What follows is a table of Fermi velocity, volume per atom and density of states near the Fermi level for 6 crystals of space group P4/mmm, computed with PBE+D3(BJ) in GPAW.

\begin{tabular}{lrrr}
\hline
crystal & mean Fermi velocity (×10⁵ m/s) & volume per atom (Å³) & DOS within 0.2 eV of the Fermi level (states/eV per atom) \\
\hline
AuSe3 & 11.20 & 21.5 & 0.44 \\
AgSe3 & 10.79 & 21.5 & 0.43 \\
LuGaIn2 & 7.28 & 21.5 & 0.41 \\
GaCuS2 & 6.99 & 15.5 & 0.38 \\
Al3Cu & 11.05 & 14.4 & 0.29 \\
Al2AsN & 3.74 & 13.5 & 0.18 \\
\hline
\end{tabular}

The volume per atom and the density of states near the Fermi level mostly move together in this table, with a larger volume per atom usually meaning a higher density of states near the Fermi level.